Below are calculated distance to the site's neighbours and change in volume per atom for 11 gallium-doped crystals. The calculations used MACE-MPA-0 and ran in MACE 0.3.16.

| crystal | crystal structure | defect | mean distance to neighbours (Å) | change in volume (%) |
|---|---|---|---|---|
| Si5GeN8 | Pm | Ga-doped, cell of 28 atoms | 1.8761 | 1.94 |
| Si3GeO8 | C2/m | Ga-doped, cell of 36 atoms | 1.9462 | 1.72 |
| SiC | zinc blende | Ga-doped, cell of 32 atoms | 2.0210 | 1.27 |
| Si | I4_1/amd | Ga-doped, cell of 32 atoms | 2.6235 | 0.87 |
| Si7Ge | P-42m | Ga-doped, +2.4% biaxial strain in the (001) plane, cell of 32 atoms | 2.4204 | 0.43 |
| AlPd | CsCl type | Ga-doped, cell of 32 atoms | 2.6728 | 0.20 |
| Sr2HfTiO6 | I4/m | Ga-doped, cell of 40 atoms | 2.0150 | 0.05 |
| ZnS | wurtzite | Ga-doped, cell of 36 atoms | 2.3272 | -0.35 |
| Pt | hcp | Ga-doped, cell of 36 atoms | 2.7774 | -0.56 |
| MgIn3 | I4/mmm | Ga-doped, cell of 36 atoms | 3.2361 | -0.85 |
| InNi3 | Cu3Au type | Ga-doped, cell of 32 atoms | 2.5651 | -1.41 |

The distance to the site's neighbours and the change in volume per atom tend to move in opposite directions. Where the distance to the site's neighbours is larger, the change in volume per atom is usually smaller. The tendency does not hold for Ga-doped Si and Ga-doped Sr2HfTiO6. With 2.6235 Å against 2.0150 Å, Ga-doped Si has the larger distance to the site's neighbours, but with 0.87 % against 0.05 %, its change in volume per atom is larger. On average, the change in volume per atom is 1.25 % for the 5 crystals that contain silicon, and -0.49 % for the others.